# Band gaps for a set of crystals of space group Pmc2_1

Listed below are the band gaps of 11 crystals of space group Pmc2_1, as calculated with rev-vdW-DF2 in Quantum ESPRESSO 7.5. The column for mean atomic mass comes straight from the formula of each crystal, not from the calculations.

```
crystal   band gap (eV)  mean atomic mass (u)
Mo2Te3S           0.576                101.13
Sn2TeSe           0.435                111.00
WMoP2I2           0.000                 99.26
Ge4Te3Se          0.487                 94.04
Ge2TeS            0.738                 76.23
Sn2AsI            0.000                109.81
Sb4Se3S3          0.861                 82.01
HfWO5             0.958                 63.19
Pb2TeSe           0.422                155.24
WSnO5             1.328                 54.65
GeSnTe2           0.000                111.63
```

For Mo2Te3S the mean atomic mass is 101.13 u, for WMoP2I2 it is 99.26 u, almost the same. The band gap differs clearly, with 0.576 eV for Mo2Te3S and 0.000 eV for WMoP2I2. On the whole, mean atomic mass and band gap move in opposite directions: where the mean atomic mass is higher, the band gap tends to be smaller. For Sn2TeSe and WMoP2I2 the tendency is reversed: mean atomic mass 111.00 u against 99.26 u, band gap 0.435 eV against 0.000 eV, so Sn2TeSe has the higher mean atomic mass but the larger band gap.